For 10 point defects in crystals that contain cadmium, this entry gives maximum shift of a host atom and outward shift of the neighbours as obtained from Stillinger-Weber calculations in LAMMPS.

| crystal | crystal structure | defect | max. shift of a host atom (Å) | mean outward shift of neighbours (Å) |
|---|---|---|---|---|
| HgCdSe2 | P-4m2 | Hg-on-Cd antisite, cell of 32 atoms | 0.010 | 0.01 |
| Cd3HgSe4 | Pm | Cd-on-Hg antisite, −1.2% biaxial strain in the (100) plane, cell of 32 atoms | 0.013 | -0.01 |
| ZnCdHgS3 | P3m1 | Cd-on-Hg antisite, cell of 24 atoms | 0.016 | -0.01 |
| Cd2SeS | Pmn2_1 | S-on-Se antisite, cell of 32 atoms | 0.059 | -0.06 |
| Cd2HgTe2Se | P3m1 | Hg-on-Se antisite, cell of 24 atoms | 0.060 | 0.04 |
| Zn2Cd2SeS3 | Pmm2 | S vacancy (next to 2 Cd and 2 Zn), cell of 31 atoms | 0.073 | 0.02 |
| CdZnS2 | Pm | Zn-on-S antisite (site 5 of 6), cell of 24 atoms | 0.116 | 0.10 |
| Cd2TeSe | C222 | Te-on-Se antisite (site 2 of 2), cell of 24 atoms | 0.121 | 0.12 |
| Zn2CdSe3 | P3m1 | Cd-on-Zn antisite (site 4 of 4), cell of 48 atoms | 0.141 | 0.11 |
| ZnCd2Te2S | P3m1 | Te-on-Cd antisite (next to 3 S and 1 Te), cell of 24 atoms | 0.182 | 0.10 |

The maximum shift of a host atom and the outward shift of the neighbours mostly rise together in this table. Against the trend, the S-on-Se antisite in Cd2SeS combines a larger maximum shift of a host atom than the Hg-on-Cd antisite in HgCdSe2 (0.059 Å versus 0.010 Å) with a smaller outward shift of the neighbours (-0.06 Å versus 0.01 Å). Likewise, the Te-on-Cd antisite in ZnCd2Te2S has a larger maximum shift of a host atom than the Te-on-Se antisite in Cd2TeSe (0.182 Å compared with 0.121 Å), while its outward shift of the neighbours is smaller, at 0.10 Å against 0.12 Å. Similar maximum shift of a host atom does not imply similar outward shift of the neighbours: the S-on-Se antisite in Cd2SeS (0.059 Å, -0.06 Å) and the Hg-on-Se antisite in Cd2HgTe2Se (0.060 Å, 0.04 Å) show this. The 4 crystals that contain mercury have a mean maximum shift of a host atom of 0.025 Å. The others average 0.115 Å. Of the crystals listed, the Te-on-Cd antisite in ZnCd2Te2S has the largest maximum shift of a host atom, 0.182 Å, and the Hg-on-Cd antisite in HgCdSe2 the smallest, 0.010 Å.